Below are 6 films with (110) faces with their ionisation energy, minimum direct gap and electron affinity. Each value was calculated in Quantum ESPRESSO with rev-vdW-DF2.

| crystal | film | ionisation energy (eV) | minimum direct gap (eV) | electron affinity (eV) |
|---|---|---|---|---|
| ZnPbS2(110) | 8 Å, Zn at the surface | 5.76 | 0.81 | 5.32 |
| SnPb2Se3(110) | 13 Å, Sn at the surface | 5.13 | 0.82 | 4.38 |
| PbSe(110) | 13 Å, Pb at the surface | 4.89 | 0.86 | 4.05 |
| GePbS2(110) | 8 Å, Ge at the surface | 5.51 | 0.88 | 4.71 |
| PbSnS2(110) | 8 Å, Sn at the surface | 5.17 | 1.27 | 4.03 |
| PbS(110) | 8 Å, Pb at the surface | 4.82 | 1.37 | 3.56 |

ZnPbS2(110) has the highest ionisation energy in the table, 5.76 eV. PbS(110) has the lowest ionisation energy, 4.82 eV. In most cases, the ionisation energy is higher where the electron affinity is larger. This is a tendency, not a rule. The trend does not hold for SnPb2Se3(110) and PbSnS2(110). Electron affinity: 4.38 eV for SnPb2Se3(110), 4.03 eV for PbSnS2(110). Ionisation energy: 5.13 eV for SnPb2Se3(110), 5.17 eV for PbSnS2(110). So SnPb2Se3(110) has the larger electron affinity, but its ionisation energy is lower.